Computed lattice parameter c, lattice parameter b, formation energy and band gap for crystals of space group P2/m that contain tin

Calculations with PBE in the unnamed code yield the lattice parameter c, lattice parameter b, formation energy and band gap of the 11 crystals of space group P2/m that contain tin in the table.

| crystal | c (Å) | b (Å) | formation energy (eV/atom) | band gap (eV) |
|---|---|---|---|---|
| Cu3PtSn4 | 7.191 | 4.22 | −0.1675 | 0.000 |
| Sn4Te2SeS | 7.577 | 4.37 | −0.3409 | 0.000 |
| Ge3Sn | 7.318 | 4.22 | 0.0646 | 0.000 |
| NaLiSn4As4 | 9.261 | 4.05 | −0.2470 | 0.000 |
| GeSn3O8 | 9.494 | 3.17 | −1.5742 | 0.644 |
| Ge3SnO8 | 9.160 | 3.00 | −1.5545 | 0.879 |
| SiSn3O8 | 9.401 | 3.12 | −1.7622 | 1.127 |
| SiGeSn2O8 | 9.201 | 3.03 | −1.7546 | 1.171 |
| SiGe2SnO8 | 9.088 | 2.94 | −1.7671 | 1.441 |
| Ca4SnPbO8 | 9.882 | 3.36 | −2.2968 | 1.964 |
| Si3SnO8 | 8.853 | 2.83 | −2.2279 | 2.756 |

The 7 crystals that contain oxygen have a mean band gap of 1.426 eV, the others one of 0.000 eV. A higher formation energy mostly goes with a smaller band gap. A counterexample is Ge3SnO8, whose formation energy of −1.5545 eV/atom is higher than the −1.5742 eV/atom of GeSn3O8, while its band gap, 0.879 eV, is larger than the 0.644 eV found for GeSn3O8.